Computed formation energy and mean nearest-neighbour distance in a set of crystals that contain antimony

For 11 crystals that contain antimony, the formation energy and mean nearest-neighbour distance were calculated with LDA, using CP2K 2026.2. The results are given in the following table.

```
crystal,structure,formation energy (eV/atom),mean nearest-neighbour distance (Å)
GaInSb2,Pmn2_1,-0.10,2.6654
InSb,wurtzite,-0.10,2.7959
In6SbAs5,P3m1,-0.18,2.6284
Al5InSb4As2,Cm,-0.24,2.5412
Al3Ga3Sb2As3P,P31m,-0.33,2.4298
BSbN2,P-62m,0.24,1.6678
InSb,NiAs type,0.02,3.0131
ScBSb2,P3m1,0.17,2.3819
CuBiSbCl,P3m1,-0.20,2.5270
Sb4Te5Se,R-3m,-0.15,3.0007
BiSbSe2,P3m1,-0.23,2.8739
```

No clear connection between the mean nearest-neighbour distance and the formation energy is apparent in these data. The largest mean nearest-neighbour distance in the table is that of InSb (NiAs type), at 3.0131 Å, and the smallest is that of BSbN2, at 1.6678 Å.